**Results for crystals of space group P-3m1: density and elastic constant C44**

Here we report calculated density and elastic constant C44 for 13 crystals of space group P-3m1. All values come from MACE-MPA-0 calculations run in MACE.

| crystal | density (g/cm³) | C44 (GPa) |
|---|---|---|
| CsNaI2 | 3.7 | 6.11 |
| ScInAg2O4 | 6.1 | 13.20 |
| CdCu2GeO4 | 5.8 | 17.22 |
| In3Te2S | 6.2 | 20.03 |
| Ni3Ag2Au | 11.3 | 26.48 |
| Sr2CaSe3 | 4.2 | 34.23 |
| Mn6Fe3Si2Ge | 7.6 | 62.18 |
| Ba3ZrSn2O9 | 6.6 | 84.00 |
| Ba3Zr2HfO9 | 6.7 | 95.86 |
| LaLuAl2O6 | 6.2 | 120.33 |
| Hf8Al2C3N3 | 11.5 | 121.24 |
| HfTa2CN2 | 14.3 | 157.52 |
| CrMo2N3 | 8.3 | 191.34 |

Of all the entries, HfTa2CN2 reaches the highest density (14.3 g/cm³), while CsNaI2 has the lowest density (3.7 g/cm³). As a rule, though not a strict one, the elastic constant C44 increases along with the density. The trend does not hold for Ni3Ag2Au and LaLuAl2O6. Although the density of Ni3Ag2Au is higher (11.3 g/cm³ versus 6.2 g/cm³), its elastic constant C44 (26.48 GPa) is lower than that of LaLuAl2O6 (120.33 GPa). Of the crystals listed, 3 contain nitrogen. Their density averages 11.4 g/cm³, against 6.4 g/cm³ for the remaining ones.